**A survey of elastic constant C33, band gap, formation energy and maximum zone-centre phonon frequency without LO shift in crystals of space group P-4m2**

Listed below are 6 crystals of space group P-4m2 together with their elastic constant C33, band gap, formation energy and maximum zone-centre phonon frequency without LO shift, as calculated with PBEsol in VASP 6.6.1.

```
crystal   C33 (GPa)  band gap (eV)  formation energy (eV/atom)  max. phonon at Γ, no LO shift (cm⁻¹)
Pt2IN        218.88           0.00                       0.577                                   607
Ga4AsP3      128.58           1.30                      -0.374                                   372
ZnHgSe2       75.20           0.00                      -0.414                                   208
Cd4TeS3       64.69           0.48                      -0.534                                   272
HgCdSe2       62.31           0.00                      -0.376                                   181
RbCaInP2      38.01           0.81                      -0.532                                   319
```

The elastic constant C33 is highest for Pt2IN (218.88 GPa) and lowest for RbCaInP2 (38.01 GPa). There is a general tendency for the formation energy to be higher where the elastic constant C33 is higher. The tendency breaks down for ZnHgSe2 and HgCdSe2: ZnHgSe2 has the higher elastic constant C33 of the two (75.20 GPa against 62.31 GPa), yet its formation energy (-0.414 eV/atom) is lower than that of HgCdSe2 (-0.376 eV/atom).